For 10 crystals of space group I-42d that contain phosphorus, the band gaps come from calculations with LDA in GPAW 26.7.0. The table collects them. All structures come from an earlier relaxation with r2SCAN. The mean atomic mass comes from the formula, not from the calculations. Measured band gaps are usually larger than those calculated with LDA.

```
crystal  band gap (eV)  mean atomic mass (u)
CdPbP2             0.0                  95.4
ZnPbP2             0.0                  83.6
SiPbP2             0.0                  74.3
CdSnP2             0.2                  73.3
CdGeP2             0.6                  61.7
SiSnP2             0.0                  52.2
ZnSiP2             1.2                  38.9
CuSiP2             0.0                  38.4
CuPN2              1.9                  30.6
MgSiP2             1.3                  28.6
```

Down the group, the band gap falls without a break: CdGeP2 0.6 eV, CdSnP2 0.2 eV, CdPbP2 0.0 eV. In general, a higher mean atomic mass goes with a smaller band gap. CdSnP2 and CuSiP2 go against this. CdSnP2 has a higher mean atomic mass (73.3 u against 38.4 u), yet its band gap is larger (0.2 eV against 0.0 eV). Of the crystals in the table, 3 contain lead. They average 0.0 eV in band gap. The remaining crystals average 0.7 eV.